**Table of density and mean nearest-neighbour distance for crystals of space group R-3m**

The following table gives calculated values of density and mean nearest-neighbour distance for 8 crystals of space group R-3m. All calculations used MACE-MPA-0 and were run in MACE 0.3.16.

| crystal | density (g/cm³) | mean nearest-neighbour distance (Å) |
|---|---|---|
| HgPbTe2 | 8.6 | 3.143 |
| Co2Cu3O5 | 6.7 | 2.116 |
| Zr3Hf2O10 | 7.8 | 2.205 |
| Hf3Sb2 | 10.7 | 2.956 |
| MnW | 13.7 | 2.691 |
| Sc2Al2InN5 | 5.1 | 2.183 |
| AlRu | 7.6 | 2.584 |
| Mg5Cd2O7 | 5.1 | 2.173 |

As a rule, though not without exception, a crystal with a higher density also has a larger mean nearest-neighbour distance. Compare MnW and HgPbTe2: the density is 13.7 g/cm³ for MnW and 8.6 g/cm³ for HgPbTe2, so MnW has the higher density. Its mean nearest-neighbour distance, however, is smaller: 2.691 Å against 3.143 Å. The largest mean nearest-neighbour distance in the table belongs to HgPbTe2, with 3.143 Å. The smallest belongs to Co2Cu3O5, with 2.116 Å.